Results for films that contain nickel: maximum atomic spin moment and density of states near the Fermi level

This memo covers 9 films that contain nickel. For each, maximum atomic spin moment and density of states near the Fermi level were calculated with PW91, using FLEUR. All geometries come from a prior relaxation with PBEsol.

| crystal | crystal structure | film | max. spin moment of an atom (μB) | DOS within 0.2 eV of the Fermi level (states/eV per atom) |
|---|---|---|---|---|
| Ni2Rh3(111) | – | 11 Å, Ni at the surface | 0.6 | 1.79 |
| CoNi2CuPt(001) | – | 12 Å, Pt at the surface | 1.7 | 1.33 |
| FeNi3Pt(100) | – | 7 Å, Pt at the surface | 2.7 | 1.13 |
| Co2Ni2Cu(001) | – | 12 Å, Co at the surface | 1.9 | 1.11 |
| Fe2Ni3(100) | – | 7 Å, Fe at the surface | 2.8 | 1.03 |
| Ni2Cu3(111) | – | 10 Å, Ni at the surface | 0.3 | 0.97 |
| FeNi(110) | P4/mmm | 8.7 Å | 2.9 | 0.86 |
| FeNi3(111) | Cu3Au type | 8.1 Å | 2.9 | 0.82 |
| Fe2CoNi(110) | P4/mmm | 8.1 Å | 2.9 | 0.79 |

The 5 crystals that contain iron have a mean maximum atomic spin moment of 2.8 μB. The others average 1.1 μB. Sorting by density of states near the Fermi level roughly reverses the order by maximum atomic spin moment. A higher density of states near the Fermi level mostly means a smaller maximum atomic spin moment. Compare FeNi3Pt(100) and Ni2Cu3(111). Density of states near the Fermi level: 1.13 states/eV per atom and 0.97 states/eV per atom. Maximum atomic spin moment: 2.7 μB and 0.3 μB. So FeNi3Pt(100) has the higher density of states near the Fermi level but the larger maximum atomic spin moment.